## Films with (11-20) faces: density of states near the Fermi level and work function

Density of states near the Fermi level and work function of 9 films with (11-20) faces, from r2SCAN calculations in GPAW. Crystal structures relaxed with PBE before these calculations.

<table>
<tr><th>crystal</th><th>crystal structure</th><th>film</th><th>DOS within 0.2 eV of the Fermi level (states/eV per atom)</th><th>work function (eV)</th></tr>
<tr><td>GaSe(11-20)</td><td>NiAs type</td><td>13.4 Å</td><td>0.2</td><td>5.0</td></tr>
<tr><td>Si2GeC(11-20)</td><td>R3m</td><td>6.8 Å</td><td>0.2</td><td>4.6</td></tr>
<tr><td>SrAlGe(11-20)</td><td>P-6m2</td><td>10.8 Å</td><td>0.4</td><td>3.8</td></tr>
<tr><td>MoB2(11-20)</td><td>R-3m</td><td>6.0 Å</td><td>0.4</td><td>4.8</td></tr>
<tr><td>Ca2P(11-20)</td><td>R-3m</td><td>18.7 Å</td><td>0.5</td><td>2.9</td></tr>
<tr><td>TiTaSi2(11-20)</td><td>R-3m</td><td>3.6 Å</td><td>0.5</td><td>4.5</td></tr>
<tr><td>YGa2(11-20)</td><td>P6/mmm</td><td>6.3 Å</td><td>0.7</td><td>4.3</td></tr>
<tr><td>TiAl(11-20)</td><td>WC type</td><td>8.6 Å</td><td>0.8</td><td>3.4</td></tr>
<tr><td>TaVC(11-20)</td><td>P3m1</td><td>6.1 Å</td><td>0.9</td><td>3.6</td></tr>
</table>

Work function tends to fall as density of states near the Fermi level rises in this table. TiTaSi2(11-20) and SrAlGe(11-20) go against this. TiTaSi2(11-20) has the higher density of states near the Fermi level (0.5 states/eV per atom against 0.4 states/eV per atom) but a larger work function (4.5 eV against 3.8 eV).